## Band gap, volume per atom and density computed for crystals of space group I-4 that contain sulfur

10 crystals of space group I-4 that contain sulfur were calculated with PBEsol in the unnamed plane-wave code. The table gives their band gap, volume per atom and density. The mean atomic mass is derived from the composition alone, not from the calculations.

```
crystal    band gap (eV)  volume per atom (Å³)  density (g/cm³)  mean atomic mass (u)
Tl2CuAgS4            0.0                  23.3            6.314                    89
GaAuSnS4             0.8                  22.9            5.324                    73
MnCu2SnS4            0.0                  19.6            4.540                    54
MgCu2SnS4            0.3                  20.2            4.090                    50
Al2CuAgS4            1.6                  19.3            3.800                    44
GeSnS4               2.0                  25.6            3.460                    53
LiGaSnS4             2.2                  22.8            3.370                    46
AlAgSiS4             2.8                  21.4            3.233                    42
Na2CuPS4             2.1                  20.5            2.727                    34
Li2CuPS4             2.1                  18.2            2.692                    30
```

A higher density tends to go with a smaller band gap in this set. Compare AlAgSiS4 with Li2CuPS4: density 3.233 g/cm³ and 2.692 g/cm³, band gap 2.8 eV and 2.1 eV. Here the higher density comes with the larger band gap. 6 entries contain copper. Their band gap averages 1.0 eV, compared with 1.9 eV for the others.